The table below lists the band gaps of 16 crystals of three elements, as calculated with HSE06 in VASP 6.6.1. The geometries were taken from an earlier relaxation carried out with PBEsol. It should be kept in mind that the mean atomic mass depends only on the formula and is not a computed result.

<table>
<tr><th>crystal</th><th>structure</th><th>band gap (eV)</th><th>mean atomic mass (u)</th></tr>
<tr><td>ZrHfN2</td><td>P-6m2</td><td>0.0</td><td>74</td></tr>
<tr><td>NbAlO4</td><td>P2_12_12</td><td>3.8</td><td>31</td></tr>
<tr><td>Mg2GeO4</td><td>P-3m1</td><td>5.3</td><td>26</td></tr>
<tr><td>MgCd3Te4</td><td>P-43m</td><td>2.0</td><td>109</td></tr>
<tr><td>NaSnP</td><td>P6_3mc</td><td>1.2</td><td>58</td></tr>
<tr><td>AlB3N4</td><td>P3m1</td><td>4.9</td><td>14</td></tr>
<tr><td>Ti3SiSe8</td><td>C2/m</td><td>0.0</td><td>67</td></tr>
<tr><td>LaScO3</td><td>cubic perovskite</td><td>4.2</td><td>46</td></tr>
<tr><td>KZnSb</td><td>P4/nmm</td><td>0.0</td><td>75</td></tr>
<tr><td>ZrTiO4</td><td>Pc</td><td>4.5</td><td>34</td></tr>
<tr><td>AlTlO2</td><td>Fd-3m</td><td>3.5</td><td>66</td></tr>
<tr><td>Sc3InN4</td><td>P4/mmm</td><td>1.3</td><td>38</td></tr>
<tr><td>Mn3InN</td><td>Pm-3m</td><td>0.0</td><td>59</td></tr>
<tr><td>Hg4Se3S</td><td>P-43m</td><td>0.0</td><td>134</td></tr>
<tr><td>Ge2SnO6</td><td>C2/c</td><td>4.0</td><td>40</td></tr>
<tr><td>MgZnO2</td><td>Cm</td><td>3.7</td><td>30</td></tr>
</table>

The table may be divided into the 7 crystals that contain oxygen and the others. The mean band gap is 4.1 eV in the first group and 1.0 eV in the second. As a rule, though not without exceptions, the mean atomic mass is lower for those crystals whose band gap is larger. The trend does not hold for MgCd3Te4 and Mn3InN: although MgCd3Te4 has the larger band gap of the two (2.0 eV against 0.0 eV), its mean atomic mass of 109 u is higher than the 59 u of Mn3InN. The same is observed for LaScO3 relative to MgZnO2: with 4.2 eV against 3.7 eV, the band gap of LaScO3 is larger, and yet its mean atomic mass is higher, at 46 u compared with 30 u.